Mean nearest-neighbour distance and density of crystals that contain gold from calculation

We report the mean nearest-neighbour distance and density of 8 crystals that contain gold. Each value was calculated with PBEsol, as implemented in VASP.

```
crystal,mean nearest-neighbour distance (Å),density (g/cm³)
In2AgAu (Pmma),2.822,10.1
Au12Pb3Sb (Fmm2),2.839,16.0
PrCdAu2 (Heusler),3.024,12.6
AgAu2Sn2 (I4_1/amd),2.765,11.3
CeAuSn (P6_3mc),2.892,10.5
Ni2AuSn3 (P6_3/mmc),2.558,10.1
Sc3AuRh2 (P-3m1),2.759,8.7
AlGaAu6Cl12 (R-3m),2.426,6.2
```

The largest mean nearest-neighbour distance in the set belongs to PrCdAu2, at 3.024 Å, while AlGaAu6Cl12 has the smallest mean nearest-neighbour distance, at 2.426 Å. The density mostly increases together with the mean nearest-neighbour distance. The trend does not hold for In2AgAu and AgAu2Sn2. Although the mean nearest-neighbour distance of In2AgAu is larger (2.822 Å compared with 2.765 Å), its density is lower, at 10.1 g/cm³ against 11.3 g/cm³.